Crystals of space group P4mm: band gaps

For 6 crystals of space group P4mm, the band gaps were calculated in VASP at the HSE06 level and are listed in the table. Structures come from an earlier relaxation with PBE+D3(BJ). The column for mean atomic mass is taken from the formula of each crystal rather than calculated.

```
crystal    band gap (eV)  mean atomic mass (u)
KNbSb2O6            1.71                  47.2
LiNbSb2O6           1.47                  43.9
MgSnO2              2.23                  43.8
AgBiO2              0.85                  87.2
AuBiO2              0.00                 109.5
CuBiO2              0.00                  76.1
```

The band gap follows no single direction down the group: CuBiO2 0.00 eV, AgBiO2 0.85 eV, AuBiO2 0.00 eV. The band gap mostly runs against the mean atomic mass. A crystal whose mean atomic mass is higher usually has a smaller band gap. The tendency does not hold for KNbSb2O6 and LiNbSb2O6. With a mean atomic mass of 47.2 u against 43.9 u, KNbSb2O6 still has a band gap of 1.71 eV, which is larger than the 1.47 eV of LiNbSb2O6. Crystals that contain bismuth (3 of them) average 0.28 eV in band gap, compared with 1.80 eV for the remaining entries.